The table lists the mean nearest-neighbour distance and surface energy of 11 films that contain tin. All values were calculated with MACE-MPA-0 in MACE 0.3.16.

```
crystal         crystal structure    film  mean nearest-neighbour distance (Å)  surface energy (J/m²)
K2SnTe3(001)                 Cmce   4.4 Å                               3.0263                   0.14
SnPbTe2(010)                 C2/m   4.6 Å                               3.0042                   0.14
CdSnSe2(110)               P4/mmm  11.6 Å                               2.8074                   0.15
SnAs(110)               rock salt  12.1 Å                               2.7817                   0.39
Sn3Se2S(10-10)              P-3m1  14.4 Å                               2.7665                   0.17
CuSn4(110)                   Ccce  11.1 Å                               2.7097                   0.36
CuAuSn2(100)                 Pnnm  10.5 Å                               2.6881                   0.74
CoSn(10-10)                P6/mmm  10.7 Å                               2.5489                   1.41
TiCo2Sn(110)              Heusler   6.4 Å                               2.5296                   1.57
VCo2Sn(110)               Heusler   6.4 Å                               2.5028                   1.44
SnGeSiC(11-20)               P3m1   5.6 Å                               2.0443                   0.97
```

Sort the crystals by surface energy. The mean nearest-neighbour distance then mostly falls. So a higher surface energy tends to mean a smaller mean nearest-neighbour distance. Not every pair follows the trend. Take TiCo2Sn(110) and SnGeSiC(11-20), with a surface energy of 1.57 J/m² and 0.97 J/m². The mean nearest-neighbour distance values are 2.5296 Å and 2.0443 Å. So the mean nearest-neighbour distance of TiCo2Sn(110) is larger, against the trend. The mean nearest-neighbour distance ranges from 2.0443 Å for SnGeSiC(11-20) to 3.0263 Å for K2SnTe3(001).